Calculated values of bulk modulus, formation energy and transverse speed of sound are tabulated for 7 crystals that contain barium. The method is MACE-MPA-0 and the program MACE 0.3.16.

```
crystal               bulk modulus (GPa)  formation energy (eV/atom)  transverse speed of sound (km/s)
Ba2NbBiO6 (P4/mmm)                 105.7                     −2.4737                              2.70
Ba3Al3SiGe2 (R32)                   40.2                     −0.4516                              2.60
BaSrHfSnO6 (P4mm)                  146.2                     −2.9337                              3.54
Ba2Zr4SnPbO12 (Amm2)               129.0                     −2.9792                              3.00
BaSr3Hg2Bi4 (Cm)                    28.0                     −0.6686                              1.14
BaSr2Ru3O9 (P4/mmm)                166.7                     −1.8807                              3.00
Ba2Zr3PbO9 (P4/mmm)                154.2                     −3.0998                              3.49
```

Where the transverse speed of sound is higher, the bulk modulus is mostly higher too. Compare BaSrHfSnO6 with BaSr2Ru3O9: the transverse speed of sound is 3.54 km/s and 3.00 km/s respectively, so BaSrHfSnO6 has the higher transverse speed of sound, yet its bulk modulus is lower (146.2 GPa against 166.7 GPa). At 166.7 GPa, the bulk modulus of BaSr2Ru3O9 is the highest in the table. That of BaSr3Hg2Bi4, 28.0 GPa, is the lowest.